## Calculated formation energy and mean nearest-neighbour distance of crystals that contain cadmium

Here we look at 10 crystals that contain cadmium. Their formation energy and mean nearest-neighbour distance, given in the table, come from calculations with SOGGA carried out in VASP. The mean atomic mass is simply obtained from the formula of each crystal, not from the calculations.

```
crystal           structure  mean atomic mass (u)  formation energy (eV/atom)  mean nearest-neighbour distance (Å)
CdCoO2               P4/nmm                    51                      −0.688                                2.054
MgCdO2               P4/nmm                    42                      −1.804                                2.118
CaCdO2               P4/nmm                    46                      −2.028                                2.325
CdHgO2               P4/nmm                    86                      −0.630                                2.351
Zn2CdSeS2             I-4m2                    64                      −0.647                                2.378
CdCu2SnSe4            I-42m                    84                      −0.311                                2.440
MgCdSe2                  Cm                    74                      −0.823                                2.578
CdCu4HgSn2Te8          Amm2                   114                      −0.112                                2.605
Cd2Pt          antifluorite                   140                      −0.106                                2.735
Zr4Ti4CdAg3            I4mm                    83                      −0.071                                2.822
```

The formation energy is highest for Zr4Ti4CdAg3, at −0.071 eV/atom, and lowest for CaCdO2, at −2.028 eV/atom. The mean atomic mass and the formation energy tend to rise together: where the mean atomic mass is higher, the formation energy is usually higher too. A case that runs against it is CdHgO2, whose mean atomic mass of 86 u exceeds the 83 u of Zr4Ti4CdAg3, while its formation energy of −0.630 eV/atom is lower than the value for Zr4Ti4CdAg3, −0.071 eV/atom. Averaging the formation energy over the 4 crystals that contain oxygen gives −1.288 eV/atom, compared with −0.345 eV/atom for the rest. These results say nothing about whether each crystal can be made in practice, and a few of them exist so far only on paper.